# Crystals that contain tungsten: densities of states near the Fermi level

This page collects calculated densities of states near the Fermi level for 13 crystals that contain tungsten. The calculations used RPBE as implemented in SIESTA. The geometries used here were relaxed with PBEsol in a separate step. Mean atomic masses come directly from the formulas, not from the calculations.

| crystal | DOS within 0.2 eV of the Fermi level (states/eV per atom) | mean atomic mass (u) |
|---|---|---|
| TaWGe4 (Cmmm) | 0.28 | 109.2 |
| TaWSi4 (Cmmm) | 0.23 | 79.5 |
| CuIrWMo (Pmm2) | 0.66 | 133.9 |
| WP (wurtzite) | 0.66 | 107.4 |
| AgIrWMo (Pmm2) | 0.68 | 145.0 |
| W2MoSi6 (C2/m) | 0.08 | 70.2 |
| WC (wurtzite) | 0.23 | 97.9 |
| TaW (Cmmm) | 0.72 | 182.4 |
| Pt2Ir2WMo3 (Pmm2) | 0.52 | 155.8 |
| WN (wurtzite) | 0.67 | 98.9 |
| TaW (R-3m) | 1.06 | 182.4 |
| WAs (wurtzite) | 0.96 | 129.4 |
| TiWO5 (Amm2) | 0.08 | 44.5 |

The mean atomic mass and the density of states near the Fermi level tend to rise together: where the mean atomic mass is higher, the density of states near the Fermi level is usually higher. Pt2Ir2WMo3 goes against this tendency. Its mean atomic mass is higher than that of WN (155.8 u against 98.9 u), yet its density of states near the Fermi level is lower (0.52 states/eV per atom against 0.67 states/eV per atom). The density of states near the Fermi level follows no single direction down the group: WN 0.67 states/eV per atom, WP 0.66 states/eV per atom, WAs 0.96 states/eV per atom.